This table gives computed volume per atom and formation energy for 8 crystals of two elements. The calculations used MACE-MPA-0 as implemented in MACE. The mean atomic mass follows from the composition. It is not an output of the calculations.

```
crystal   structure  volume per atom (Å³)  formation energy (eV/atom)  mean atomic mass (u)
HfRh3    Cu3Au type                  15.5                      -0.762                 121.8
La3Si2       P4/mbm                  27.7                      -0.642                  94.6
TaCo3    Cu3Au type                  12.2                      -0.238                  89.4
Fe4Pt          R-3m                  12.9                      -0.060                  83.7
MnAs      NiAs type                  16.5                      -0.279                  64.9
NiCu5         P-3m1                  11.8                       0.004                  62.7
CaGe2     CdI2 type                  23.3                      -0.458                  61.8
Sr3Ca5       I4/mmm                  46.9                       0.017                  57.9
```

- Crystals with a higher formation energy tend to have a lower mean atomic mass. The trend is not strict.
- Compare Fe4Pt with CaGe2. The formation energy is higher for Fe4Pt (-0.060 eV/atom against -0.458 eV/atom). The mean atomic mass is higher for Fe4Pt (83.7 u against 61.8 u).
- The formation energy reaches its maximum of 0.017 eV/atom for Sr3Ca5. Its minimum, -0.762 eV/atom, belongs to HfRh3.